**Crystals of space group Immm and their calculated volume per atom and band gap**

Calculations with r2SCAN in the unnamed plane-wave code give the volume per atom and band gap for the 10 crystals of space group Immm in the table below.

| crystal | volume per atom (Å³) | band gap (eV) |
|---|---|---|
| BaSrFe6O8 | 14.8 | 0.0 |
| VPt2 | 14.4 | 0.0 |
| Ti2TaC3 | 10.5 | 0.0 |
| ZrHf2TiO8 | 12.1 | 3.0 |
| Li2Ag2SO | 17.1 | 1.5 |
| SrCa2O3 | 15.8 | 3.4 |
| SiSnPb2O8 | 11.9 | 0.4 |
| Sr2PdO3 | 15.1 | 0.6 |
| CoNi4Si10 | 12.8 | 0.0 |
| Mg3Zn2O5 | 9.5 | 3.4 |

The 7 crystals that contain oxygen have a mean band gap of 1.8 eV, the others one of 0.0 eV. For these crystals, the volume per atom does not rise or fall in any regular way with the band gap.